### Point defects in crystals that contain aluminium, calculated defect formation energy and outward shift of the neighbours

We calculated the defect formation energy and outward shift of the neighbours of 7 point defects in crystals that contain aluminium with PET-OMAD-S, using UPET. The results are collected in the table.

| crystal | crystal structure | defect | defect formation energy (eV) | mean outward shift of neighbours (Å) |
|---|---|---|---|---|
| Al9CuAgIr | P4mm | Ir-on-Al antisite (next to 4 Ag and 8 Al), cell of 24 atoms | −1.837 | −0.06 |
| Al4CuPt | I422 | Al-on-Cu antisite, cell of 24 atoms | 0.570 | 0.08 |
| AlCu2Sn | P-6m2 | Cu-on-Sn antisite, cell of 32 atoms | 1.338 | −0.09 |
| Hf2Al3Au | R-3m | Al-on-Hf antisite, cell of 24 atoms | 1.413 | 0.01 |
| AlIn2Sb3 | I-4m2 | Sb-on-In antisite, cell of 30 atoms | 1.008 | 0.07 |
| AlSb | – | Al-on-Sb antisite, sheet, cell of 36 atoms | 0.789 | −0.14 |
| AlGaAsN | P3m1 | Al-on-Ga antisite, cell of 36 atoms | −1.075 | −0.07 |

Across the table, the defect formation energy gave no clear indication of the outward shift of the neighbours. The highest defect formation energy in the table was found for the Al-on-Hf antisite in Hf2Al3Au, at 1.413 eV. The lowest defect formation energy was that of the Ir-on-Al antisite in Al9CuAgIr, at −1.837 eV. The energies listed are for neutral defects, taking the pure elements as the source and sink of atoms.